Below are 9 arsenic-doped crystals that contain selenium. Their maximum gap near the Fermi level, distance to the site's neighbours and change in volume per atom were calculated with PBE+D3(BJ). The program was GPAW.

```
crystal    crystal structure                                                                defect  max. gap near the Fermi level (eV)  mean distance to neighbours (Å)  change in volume (%)
Ga2SeS                  P3m1                                            As-doped, cell of 48 atoms                                 0.6                             2.42                 0.154
WMoSeS3                 P3m1                                            As-doped, cell of 36 atoms                                 0.5                             2.54                -0.598
GaInSeS                  R3m                                            As-doped, cell of 28 atoms                                 0.6                             2.45                -0.785
Ga4Se3S                   Pm                                            As-doped, cell of 32 atoms                                 0.6                             2.42                -0.869
WMoSe3S                 P3m1                                            As-doped, cell of 24 atoms                                 0.5                             2.52                -0.952
GaSe                   P-6m2                                            As-doped, cell of 32 atoms                                 0.4                             2.43                -1.042
W4Te3Se5                P3m1                                            As-doped, cell of 36 atoms                                 0.2                             2.55                -1.135
WMoTe2Se2               P3m1                                            As-doped, cell of 24 atoms                                 0.4                             2.58                -1.878
GaInTeSe                 R3m  As-doped, −2.4% biaxial strain in the (0001) plane, cell of 28 atoms                                 0.5                             2.60                -2.298
```

As a rule, a larger change in volume per atom goes with a smaller distance to the site's neighbours in this table. The tendency does not hold for As-doped WMoSeS3 and As-doped GaSe. The change in volume per atom of As-doped WMoSeS3 is -0.598 %, that of As-doped GaSe is -1.042 %. The distance to the site's neighbours of As-doped WMoSeS3 is 2.54 Å, that of As-doped GaSe is 2.43 Å, so it is larger for As-doped WMoSeS3. The change in volume per atom ranges from -2.298 % for As-doped GaInTeSe to 0.154 % for As-doped Ga2SeS.